Table of outward shift of the neighbours and defect formation energy: nitrogen vacancies

Calculations with SevenNet-0 in SevenNet 0.13.0 give the outward shift of the neighbours and defect formation energy of the 12 nitrogen vacancies collected in the table.

```
crystal    crystal structure                                                                                       defect  mean outward shift of neighbours (Å)  defect formation energy (eV)
YN               zinc blende                                                                  N vacancy, cell of 31 atoms                                   0.2                          0.34
Be2SiSnN4                I-4                                                                  N vacancy, cell of 31 atoms                                   0.1                          2.39
Sc5N4                   R-3m                                                    N vacancy (site 1 of 2), cell of 35 atoms                                   0.1                          4.19
ZrHf2CN2              I4/mmm                                                                  N vacancy, cell of 29 atoms                                   0.0                          3.59
TaNbN2                 P-6m2                                                                  N vacancy, cell of 35 atoms                                   0.0                          3.36
MoN                   P6_3mc                                                    N vacancy (site 2 of 2), cell of 31 atoms                                   0.0                          1.51
Ti2TaN3                P-3m1                                                    N vacancy (site 3 of 3), cell of 47 atoms                                   0.0                          1.86
TiMoN                   P3m1                                                                  N vacancy, cell of 26 atoms                                   0.0                          2.66
Al5GaN6                 P31m                                                    N vacancy (site 3 of 3), cell of 35 atoms                                  -0.1                          5.29
Si5GeN8                   Pm                                                    N vacancy (site 7 of 8), cell of 41 atoms                                  -0.1                          5.61
GaInN2                  P3m1  N vacancy (next to 1 Ga and 3 In), +1% biaxial strain in the (0001) plane, cell of 35 atoms                                  -0.1                          1.48
Si3Ge3N8                  R3                                                   N vacancy (next to 3 Ge), cell of 27 atoms                                  -0.2                          1.48
```

Ordering the crystals by outward shift of the neighbours does not bring any evident order to their defect formation energy. The defect formation energy ranges from 0.34 eV for the N vacancy in YN to 5.61 eV for the N vacancy in Si5GeN8. The defects are neutral, and their energies refer to atoms exchanged with the pure elements.